# Calculated maximum shift of a host atom and defect formation energy of point defects in crystals that contain molybdenum

For 10 point defects in crystals that contain molybdenum we give the maximum shift of a host atom and defect formation energy. All values were computed with PBE using the unnamed code.

```
crystal    crystal structure                                                                                 defect  max. shift of a host atom (Å)  defect formation energy (eV)
WMoS4                      –                                              Mo-on-W antisite, sheet, cell of 36 atoms                           0.01                        -0.174
MoPBr                      –                                              P-on-Br antisite, sheet, cell of 36 atoms                           0.09                        -0.088
FeCo2MoP2              P-62m                                                    Co-on-Fe antisite, cell of 36 atoms                           0.02                         0.095
W3Mo5N8                   Cm                                       W-on-Mo antisite (site 3 of 3), cell of 32 atoms                           0.02                         0.453
Ru6WMo                  Amm2  Ru vacancy (site 1 of 4), −4.5% biaxial strain in the (11-20) plane, cell of 31 atoms                           0.18                         1.565
TaMoSe4                    –                            Se vacancy (next to 2 Mo and 1 Ta), sheet, cell of 35 atoms                           0.57                         2.494
WMo                     Cmmm                                                            W vacancy, cell of 31 atoms                           0.03                         3.120
MoSi3C4                   Cm                                       Si-on-C antisite (site 8 of 8), cell of 32 atoms                           0.36                         3.154
VWMoSi6                 Fmm2                                                       C interstitial, cell of 28 atoms                           0.28                         3.412
MoP                  WC type                                                       P interstitial, cell of 37 atoms                           0.32                         4.850
```

The P interstitial in MoP has the highest defect formation energy in the table (4.850 eV) and the Mo-on-W antisite in WMoS4 the lowest (-0.174 eV). Crystals with a larger maximum shift of a host atom mostly have a higher defect formation energy as well.

The Se vacancy in TaMoSe4 and the C interstitial in VWMoSi6 go against this: the Se vacancy in TaMoSe4 has the larger maximum shift of a host atom (0.57 Å against 0.28 Å), yet its defect formation energy is lower (2.494 eV against 3.412 eV). The tendency also fails for the P-on-Br antisite in MoPBr and the W-on-Mo antisite in W3Mo5N8. Although the P-on-Br antisite in MoPBr has the larger maximum shift of a host atom of the two (0.09 Å, against 0.02 Å for the W-on-Mo antisite in W3Mo5N8), its defect formation energy is lower: -0.088 eV as opposed to 0.453 eV.

Energies are given for neutral defects, taking the pure elements as the source and sink of atoms.